Log entry: elastic constant C13, Young's modulus and elastic constant C11 of crystals of two elements

Table of elastic constant C13, Young's modulus and elastic constant C11 for 9 crystals of two elements. The calculations were done in SevenNet 0.13.0 with SevenNet-0. The mean atomic mass doesn't depend on the calculations at all. It follows from the formula.

```
crystal,structure,C13 (GPa),mean atomic mass (u),Young's modulus (GPa),C11 (GPa)
Ge11C,P3m1,44,68,51.13,71.01
MgSe,wurtzite,31,52,51.79,76.52
MgS,wurtzite,36,28,55.72,83.87
AlCu,R-3m,96,45,85.87,124.30
MoB2,P6/mmm,230,39,119.91,458.51
WSi2,I4/mmm,180,80,176.49,265.39
Ni2Mo,P6_3/mmc,179,71,187.91,352.91
GeO2,P4_2/mnm,149,35,288.94,257.26
NbN,WC type,196,53,394.11,472.79
```

The elastic constant C11 of NbN is highest in the table at 472.79 GPa, while that of Ge11C is lowest at 71.01 GPa. On the whole, crystals with a higher elastic constant C13 also have a higher elastic constant C11, though not every pair follows this. Ge11C and MgSe don't fit this. The elastic constant C13 of Ge11C is higher (44 GPa vs. 31 GPa), but its elastic constant C11 of 71.01 GPa is lower than the 76.52 GPa of MgSe.